**Crystals of space group Cm: volume per atom and effective electron mass**

For 10 crystals of space group Cm, the table gives volume per atom and effective electron mass. The values come from r2SCAN calculations that I run in the unnamed plane-wave code.

```
crystal,volume per atom (Å³),electron mass (mₑ)
Mg2SiGeSn2O10,11.5,0.34
ZnBe2CdTe2Se2,23.9,0.19
Mg2ZnHgTeS3,24.9,0.20
Cd6TeSe2S3,28.0,0.12
Y2ScAlN4,12.6,0.32
Ca5MgSe6,33.6,0.31
Sc2TiSiO7,12.3,3.24
Sc2AlIn3N6,14.2,0.21
La5ScO9,16.0,2.10
Mg3Cd2Te3Se2,31.4,0.18
```

On the whole, the volume per atom falls as the effective electron mass rises: where the effective electron mass is larger, the volume per atom tends to be smaller. Compare Ca5MgSe6 with ZnBe2CdTe2Se2. The effective electron mass is 0.31 mₑ for Ca5MgSe6 and 0.19 mₑ for ZnBe2CdTe2Se2. The volume per atom is 33.6 Å³ and 23.9 Å³. So Ca5MgSe6 has the larger effective electron mass and yet the larger volume per atom. One more counterexample involves Y2ScAlN4 and La5ScO9. For Y2ScAlN4 the effective electron mass is 0.32 mₑ, and for La5ScO9 it is 2.10 mₑ, so La5ScO9 has the larger effective electron mass, but the volume per atom of La5ScO9 (16.0 Å³) is larger than that of Y2ScAlN4 (12.6 Å³).